## The Fermi velocity and mean nearest-neighbour distance of crystals that contain tin

In this example, VASP 6.6.1 and vdW-DF-cx were used to calculate the Fermi velocity and mean nearest-neighbour distance for 7 crystals that contain tin, and the results are collected in the table below.

| crystal | mean Fermi velocity (×10⁵ m/s) | mean nearest-neighbour distance (Å) |
|---|---|---|
| SiSn (R-3m) | 4.46 | 2.551 |
| CuSn (R-3m) | 12.24 | 2.741 |
| SnSb (P6/mmm) | 13.50 | 3.068 |
| Ag2AuSn (P-6m2) | 11.54 | 2.890 |
| AgPd2Sn (P-6m2) | 6.65 | 2.686 |
| Cu3Sn (I4/mmm) | 9.77 | 2.695 |
| CdSnS2 (P4/mmm) | 6.71 | 2.791 |

A quick scan shows that the Fermi velocity ranges from 4.46 ×10⁵ m/s for SiSn up to 13.50 ×10⁵ m/s for SnSb. As a general pattern, the mean nearest-neighbour distance tends to be larger where the Fermi velocity is higher. Some crystals may not follow it. Exceptions do occur, such as CuSn compared with Ag2AuSn. With 12.24 ×10⁵ m/s against 11.54 ×10⁵ m/s, CuSn has the higher Fermi velocity, but its mean nearest-neighbour distance (2.741 Å) is smaller than that of Ag2AuSn (2.890 Å).